# Calculated volume per atom and effective electron mass of crystals of two elements

The following table holds calculated volume per atom and effective electron mass for 6 crystals of two elements. We run all calculations with PBEsol in VASP.

```
crystal  structure  volume per atom (Å³)  electron mass (mₑ)
MgCl2       Pna2_1                 28.78                0.45
CdP2        Pna2_1                 22.90                0.50
ZnO       P6_3/mmc                 11.37                0.16
MgO           R-3m                  9.41                0.40
BaS2        I4/mmm                 27.26                0.50
CsS          P-62m                 38.31                0.58
```

- Most crystals that have a larger volume per atom also show a larger effective electron mass.
- One departure is seen for MgCl2, whose volume per atom of 28.78 Å³ is larger than the 22.90 Å³ of CdP2, while its effective electron mass of 0.45 mₑ is smaller than the 0.50 mₑ of CdP2.
- CsS shows the largest volume per atom in the table, at 38.31 Å³, while MgO has the smallest, at 9.41 Å³.